Computed maximum gap near the Fermi level and substitution energy of point defects in crystals that contain boron

For 11 point defects in crystals that contain boron, the maximum gap near the Fermi level and substitution energy given here come from PBE calculations run in CP2K.

```
crystal    crystal structure                      defect  max. gap near the Fermi level (eV)  substitution energy (eV)
AlBO3                   R-3c  Pb-doped, cell of 40 atoms                                 3.9                     7.012
TaNbB2O8               I-4m2  Hf-doped, cell of 48 atoms                                 2.9                     0.311
GaBO3                   R-3c  Si-doped, cell of 40 atoms                                 3.3                     2.500
B4PN3                     Cm   C-doped, cell of 32 atoms                                 0.5                     1.075
AlGa4B3N8               Pmm2  Si-doped, cell of 32 atoms                                 2.8                     0.136
BP                  wurtzite  Ga-doped, cell of 36 atoms                                 1.1                     1.927
BN                  wurtzite   C-doped, cell of 36 atoms                                 4.7                     4.165
AlB2N3                  Imm2   O-doped, cell of 30 atoms                                 3.0                     0.123
MgTiB2O6                 R-3  Ag-doped, cell of 40 atoms                                 1.8                     6.101
Al3BN4                Cmc2_1  Ge-doped, cell of 64 atoms                                 3.6                     3.364
B6PN5                     Cm   S-doped, cell of 36 atoms                                 0.9                     5.539
```

Sorting by maximum gap near the Fermi level does not bring the substitution energies into any clear order. The substitution energy ranges from 0.123 eV for O-doped AlB2N3 to 7.012 eV for Pb-doped AlBO3.

Defect energies are given for neutral defects, with atoms exchanged with the pure elements.